Table: bulk moduli of crystals that contain aluminium

This entry records the bulk moduli of 14 crystals that contain aluminium. The values came from LDA calculations run in the unnamed code. The mean atomic mass in the table was not calculated in these runs. It follows from the formula.

| crystal | mean atomic mass (u) | bulk modulus (GPa) |
|---|---|---|
| AlPO4 (I-4) | 20.33 | 17 |
| Sc3Al (Pm-3m) | 40.46 | 72 |
| ScAl (Cmcm) | 35.97 | 81 |
| Al12W (Im-3) | 39.05 | 99 |
| AuAl2 (fluorite) | 83.64 | 121 |
| AuAl (P2_1/m) | 111.98 | 122 |
| CuAl (Pm-3m) | 45.26 | 140 |
| TaAl3 (I4/mmm) | 65.47 | 145 |
| PtAl2 (fluorite) | 83.01 | 145 |
| Al3Pt2 (P-3m1) | 94.22 | 174 |
| NiAl (CsCl type) | 42.84 | 186 |
| RuAl2 (I4/mmm) | 51.68 | 187 |
| CoAl (CsCl type) | 42.96 | 208 |
| Cr2AlB2 (Cmmm) | 30.52 | 254 |

Of the crystals in the table, Cr2AlB2 had the highest bulk modulus (254 GPa) and AlPO4 the lowest bulk modulus (17 GPa). Across these crystals, the mean atomic mass showed no clear dependence on the bulk modulus.